### Young's modulus and band gap of crystals that contain oxygen

Below are 18 crystals that contain oxygen with their Young's modulus and band gap, each calculated with LDA using the unnamed code.

| crystal | structure | Young's modulus (GPa) | band gap (eV) |
|---|---|---|---|
| La2MnFeO6 | Fm-3m | 257.99 | 0.00 |
| V4N3O | Pm-3m | 350.83 | 0.00 |
| WSiGe2O8 | Cmm2 | 345.28 | 0.00 |
| IrO2 | Pa-3 | 420.93 | 0.00 |
| OsO3 | ReO3 type | 337.56 | 0.00 |
| BaSrNb2O6 | Fm-3m | 249.50 | 0.00 |
| Ba2TiRuO6 | P4/mmm | 297.18 | 0.00 |
| ZrNb3O8 | Cmmm | 202.65 | 0.00 |
| WO3 | ReO3 type | 346.32 | 0.56 |
| ZnIn2O4 | spinel | 170.39 | 1.41 |
| MgZnIn4O8 | F-43m | 167.04 | 1.70 |
| BaBiAsO6 | P312 | 108.13 | 1.82 |
| V2Cd2O7 | C2/m | 79.38 | 2.35 |
| LaAl2BiO6 | P4/mmm | 346.87 | 3.05 |
| NaNO3 | R-3c | 45.07 | 3.08 |
| SrBiClO2 | Cmcm | 57.29 | 3.35 |
| NbAlSiGeO8 | I-4m2 | 199.68 | 3.43 |
| SiO2 | P4_12_12 | 53.93 | 5.55 |

For WSiGe2O8 and LaAl2BiO6, the Young's modulus is close (345.28 GPa, 346.87 GPa), while the band gap is not (0.00 eV, 3.05 eV). Where the Young's modulus is higher, the band gap is mostly smaller. One exception: LaAl2BiO6 has a higher Young's modulus than ZrNb3O8 (346.87 GPa against 202.65 GPa), while its band gap is larger (3.05 eV against 0.00 eV). Mean band gap: 2.99 eV for the 3 crystals that contain silicon, 1.15 eV for the rest. These results do not establish that each crystal can be made, and some of them exist only on paper.